# Calculated gap between filled and empty levels and defect formation energy for oxygen vacancies

Listed below are the gap between filled and empty levels and defect formation energy of 16 oxygen vacancies. The values were calculated with VASP 6.6.1 at the r2SCAN level.

```
crystal     crystal structure                                               defect  gap between filled and empty levels (eV)  defect formation energy (eV)
Ba2LaTaO6                 R-3                          O vacancy, cell of 29 atoms                                     0.514                          6.84
Si3SnO8                  Immm            O vacancy (site 2 of 3), cell of 47 atoms                                     3.147                          6.83
Mg5ZnO6                  P31m            O vacancy (site 2 of 3), cell of 35 atoms                                     2.274                          6.82
NbAlO4                   Pbcn  O vacancy (next to 1 Al and 2 Nb), cell of 47 atoms                                     0.138                          6.57
MgTiO3                   C2/m            O vacancy (5-fold site), cell of 29 atoms                                     0.731                          6.57
ZrTi3O8                    Pm            O vacancy (site 2 of 8), cell of 23 atoms                                     0.546                          6.36
MgZn4O5                  R-3m            O vacancy (site 1 of 3), cell of 39 atoms                                     0.745                          5.79
KNbO3                     R3m                          O vacancy, cell of 34 atoms                                     0.000                          5.29
Sr2HfSnO6                C2/m            O vacancy (4-fold site), cell of 29 atoms                                     3.034                          5.23
K4Br2O                 I4/mmm                          O vacancy, cell of 34 atoms                                     0.308                          5.04
SiGe3O8                    C2            O vacancy (site 4 of 4), cell of 23 atoms                                     4.551                          4.24
Si2GeSnO8                  C2            O vacancy (site 3 of 4), cell of 23 atoms                                     3.931                          4.21
MgZn3Cd2O6                 Cm            O vacancy (site 1 of 6), cell of 35 atoms                                     1.830                          2.54
ZrO2                   Pca2_1            O vacancy (4-fold site), cell of 23 atoms                                     1.350                          0.71
WO3                    P4/ncc            O vacancy (next to 1 W), cell of 31 atoms                                     0.000                          0.57
Rb3TaO8                 I-42m            O vacancy (site 1 of 2), cell of 23 atoms                                     3.692                         -0.01
```

The upper end of the defect formation energy range is occupied by the O vacancy in Ba2LaTaO6 (6.84 eV) and the lower end by the O vacancy in Rb3TaO8 (-0.01 eV). The gap between filled and empty levels and the defect formation energy of the listed crystals do not appear to be correlated in any clear way. The defects are treated as neutral, and their energies refer to atoms exchanged with the pure elements.